# Computed change in volume per atom and distance to the site's neighbours for a set of point defects in crystals that contain tin

Calculations with PET-OMAD-S in UPET give the change in volume per atom and distance to the site's neighbours of the 8 point defects in crystals that contain tin listed below.

| crystal | crystal structure | defect | change in volume (%) | mean distance to neighbours (Å) |
|---|---|---|---|---|
| Si3Ge6Sn | R3m | Ga-doped, cell of 30 atoms | -0.1 | 2.43 |
| SiSn | R-3m | Ga-doped, cell of 28 atoms | 0.0 | 2.53 |
| MgSnAsP | I2_12_12_1 | In-doped, cell of 32 atoms | 0.0 | 2.58 |
| In3Pt2Sn | R3m | 8.33% Ag | -0.7 | 2.79 |
| CuAuSn2 | P3m1 | 16.7% Pb | 1.8 | 2.81 |
| CuAuSn8 | C222 | 4.17% Sb | 0.2 | 2.94 |
| LiAuSn | P6_3/mmc | 16.7% Cd | 2.3 | 3.04 |
| CaSnPb2 | P4/mmm | 25% Sr | 1.4 | 3.45 |

CaSnPb2 with 25% Sr has the largest distance to the site's neighbours in the table, 3.45 Å, and Ga-doped Si3Ge6Sn has the smallest, at 2.43 Å. In general, the change in volume per atom is larger where the distance to the site's neighbours is larger, though not in every case. The tendency does not hold for In3Pt2Sn with 8.33% Ag and Ga-doped SiSn. The distance to the site's neighbours of In3Pt2Sn with 8.33% Ag is larger (2.79 Å against 2.53 Å), but its change in volume per atom is smaller (-0.7 % against 0.0 %). In3Pt2Sn with 8.33% Ag and CuAuSn2 with 16.7% Pb have nearly the same distance to the site's neighbours, 2.79 Å and 2.81 Å, but clearly different changes in volume per atom: -0.7 % and 1.8 %.